## Data set: mean nearest-neighbour distance, longitudinal speed of sound, elastic constant C11 and formation energy of crystals that contain barium

The table below gives calculated mean nearest-neighbour distance, longitudinal speed of sound, elastic constant C11 and formation energy for 13 crystals that contain barium, obtained with SevenNet-l3i5 as implemented in SevenNet.

```
crystal            structure  mean nearest-neighbour distance (Å)  longitudinal speed of sound (km/s)  C11 (GPa)  formation energy (eV/atom)
BaCa4Si3              P4/mmm                               2.9904                                4.89         62                     -0.4194
BaZn4Si3              P4/mmm                               2.6590                                4.11         77                     -0.1754
BaSc2Si2O8               P-3                               1.7773                                5.57        102                     -3.1235
BaFe2AsP                I4mm                               2.4629                                4.47        155                     -0.7320
BaPbO3      cubic perovskite                               2.3592                                4.82        198                     -1.6820
Ba2ScHfO6              Fm-3m                               2.2700                                5.88        243                     -3.1041
Ba2HfPbO6             P4/mmm                               2.2877                                5.34        247                     -2.5319
BaRuO3      cubic perovskite                               2.2003                                6.00        247                     -1.7085
Ba2TiNbO6              Fm-3m                               2.2090                                6.50        260                     -2.9324
BaCaSn2O6             P4/mmm                               2.2199                                6.45        270                     -2.1233
Ba2HfTiO6              Fm-3m                               2.2012                                6.35        283                     -3.2288
BaSrZr2O6              Fm-3m                               2.2885                                6.96        302                     -3.2083
BaNbO3      cubic perovskite                               2.2493                                6.47        306                     -2.7642
```

Across the set, longitudinal speed of sound ranges from 4.11 km/s for BaZn4Si3 to 6.96 km/s for BaSrZr2O6. Sorting the table by longitudinal speed of sound shows that the elastic constant C11 is mostly higher where the longitudinal speed of sound is higher, though not in every case.

BaCa4Si3 and BaFe2AsP go against this tendency. The longitudinal speed of sound of BaCa4Si3 is higher (4.89 km/s compared with 4.47 km/s), but its elastic constant C11, at 62 GPa, is lower than the 155 GPa of BaFe2AsP. BaCa4Si3 and BaPbO3 have nearly the same longitudinal speed of sound (4.89 km/s and 4.82 km/s) but clearly different values of elastic constant C11 (62 GPa and 198 GPa). Splitting the table, the 10 crystals that contain oxygen average 6.03 km/s in longitudinal speed of sound, and the remainder 4.49 km/s.